## Mean nearest-neighbour distance and lattice parameter b in a set of crystals of space group Amm2

Below are the mean nearest-neighbour distance and lattice parameter b of 7 crystals of space group Amm2. They were calculated with PBEsol+D3(BJ). The program was SIESTA. Mean atomic mass comes directly from the formula. The calculations do not produce it.

| crystal | mean nearest-neighbour distance (Å) | b (Å) | mean atomic mass (u) |
|---|---|---|---|
| SrCdS2O8 | 1.648 | 6.951 | 32.7 |
| In4SbAs2P | 2.608 | 8.667 | 95.2 |
| MgCdS2O8 | 1.608 | 6.581 | 27.4 |
| ZnCdS2O8 | 1.607 | 6.501 | 30.8 |
| CaCdS2O8 | 1.631 | 6.809 | 28.7 |
| Ga4SbAs2P | 2.424 | 8.083 | 72.7 |
| Al4SbAs2P | 2.435 | 8.105 | 51.3 |

The largest lattice parameter b belongs to In4SbAs2P. The smallest lattice parameter b belongs to ZnCdS2O8. Sorted by mean nearest-neighbour distance, the crystals stand in the same order as sorted by lattice parameter b. There is no exception. Take MgCdS2O8 6.581 Å, CaCdS2O8 6.809 Å, SrCdS2O8 6.951 Å. These crystals differ in one element only, which moves down its group. The lattice parameter b rises every time.